### Electron affinity, minimum direct gap and ionisation energy in a set of sheets that contain sulfur

This section reports calculated electron affinity, minimum direct gap and ionisation energy for 11 sheets that contain sulfur. All values come from r2SCAN calculations carried out in GPAW. Note on method: the structures were relaxed with PBE+D3(BJ) ahead of, and independently of, the calculations reported here.

```
crystal,form,electron affinity (eV),minimum direct gap (eV),ionisation energy (eV)
Al2SeS,single layer,3.904,3.08,6.30
WS2,3 layers,4.054,1.99,5.31
ZrS2,2 layers,5.374,1.97,6.71
MoS2,single layer,4.261,1.88,6.14
WTeS,2 layers,3.103,1.78,3.65
NbS2Cl2,2 layers,4.043,1.74,5.78
PtS2,"parallel, S over Pt",4.809,1.64,6.14
Bi2Te2S,single layer,4.351,1.60,5.60
PtSnS4,2 layers,4.949,1.59,6.39
TiS2,3 layers,6.197,1.05,6.54
TiSnS4,3 layers,6.462,0.94,6.65
```

Of the crystals listed, TiSnS4 has the largest electron affinity, at 6.462 eV, and WTeS the smallest electron affinity, at 3.103 eV. There is a general tendency for the electron affinity to be larger where the ionisation energy is higher, although the pattern is not strict. An exception is Al2SeS compared with Bi2Te2S: although the ionisation energy of Al2SeS is higher (6.30 eV against 5.60 eV), its electron affinity is smaller (3.904 eV against 4.351 eV).